### The volume per atom and density of crystals of two elements from calculation

The following table gives 7 crystals of two elements together with their volume per atom and density, as obtained from PBE calculations run in VASP. Do not mistake the mean atomic mass for a computed property, because it comes straight from the formula of each crystal.

| crystal | structure | mean atomic mass (u) | volume per atom (Å³) | density (g/cm³) |
|---|---|---|---|---|
| PN2 | Ibam | 19.7 | 13.10 | 2.5 |
| BP2 | P4/nmm | 24.3 | 15.10 | 2.7 |
| Al2Ni | P-3m1 | 37.6 | 13.87 | 4.5 |
| BAs2 | P6/mmm | 53.6 | 16.59 | 5.4 |
| InH | P4/mmm | 57.9 | 16.05 | 6.0 |
| Ge5F | P6/mmm | 63.7 | 17.33 | 6.1 |
| ReF4 | Pm-3m | 52.4 | 12.30 | 7.1 |

The density follows the mean atomic mass fairly well here. In most pairs of crystals, the one with the higher mean atomic mass also has the higher density. Not every pair follows this pattern. Compare InH and ReF4: InH has the higher mean atomic mass, 57.9 u to 52.4 u, and still its density, 6.0 g/cm³, is lower than the 7.1 g/cm³ of ReF4. At first sight it may seem odd that InH is less dense than ReF4 even though its atoms are heavier. The explanation is that they take up more room, 16.05 Å³ per atom against 12.30 Å³, and density is the mean atomic mass divided by the volume per atom. At one end of the range is ReF4, whose density is highest in the table at 7.1 g/cm³, and at the other end is PN2, whose density is lowest, at 2.5 g/cm³.